Calculated band gap and energy above the bulk of sheets that contain sulfur

Band gap and energy above the bulk, calculated with LDA in the unnamed code, for 8 sheets that contain sulfur. Values are below.

```
crystal            form  band gap (eV)  energy above the bulk (J/m²)
GaInSeS        2 layers            1.2                          0.18
Sb4Te4SeS      2 layers            0.4                          0.27
SnSeS          2 layers            0.8                          0.19
Pt3Se4S2       2 layers            0.3                          0.39
HfS2           2 layers            0.9                          0.21
ZrSnSe2S2  single layer            0.0                          0.22
SnS2       single layer            1.5                          0.18
TaSnS4     single layer            0.0                          0.23
```

As band gap goes up, energy above the bulk mostly goes down. A few rows do not fit. Sb4Te4SeS and ZrSnSe2S2 go against this. Band gap: 0.4 eV for Sb4Te4SeS, 0.0 eV for ZrSnSe2S2. Energy above the bulk: 0.27 J/m² for Sb4Te4SeS, 0.22 J/m² for ZrSnSe2S2. So Sb4Te4SeS has the larger band gap but the higher energy above the bulk.